# Crystals that contain silicon: mean nearest-neighbour distance, Young's modulus and bulk modulus

Calculated mean nearest-neighbour distance, Young's modulus and bulk modulus for 9 crystals that contain silicon follow. Method: Tersoff, program: LAMMPS. Atomic masses were taken from the formulas. They are not calculation output.

```
crystal  structure  mean nearest-neighbour distance (Å)  Young's modulus (GPa)  mean atomic mass (u)  bulk modulus (GPa)
SiGe9        I-4m2                                 2.44                  138.9                 68.18               77.81
Si3Ge5       P-43m                                 2.41                  139.7                 55.93               83.56
SiGe        Pmc2_1                                 2.38                  137.9                 50.36               86.31
SiGe            Pm                                 2.38                  138.4                 50.36               86.32
Si7Ge5          Cm                                 2.37                  137.3                 46.65               88.07
Si5Ge3        Amm2                                 2.37                  105.9                 44.79               80.71
Si7Ge3          Cm                                 2.37                  135.8                 41.45               90.73
Si11Ge          C2                                 2.36                  133.3                 31.80               95.79
SiC7         P-43m                                 1.62                  803.4                 14.02              351.05
```

The table shows mean atomic mass falling as bulk modulus rises. Crystals with a higher bulk modulus mostly have a lower mean atomic mass. SiGe (Pm) and Si5Ge3 break the pattern. Bulk modulus: 86.32 GPa for SiGe (Pm), 80.71 GPa for Si5Ge3. Mean atomic mass: 50.36 u for SiGe (Pm), 44.79 u for Si5Ge3, so the mean atomic mass of SiGe (Pm) is higher. Of all entries, SiC7 shows the highest bulk modulus (351.05 GPa) and SiGe9 the lowest (77.81 GPa).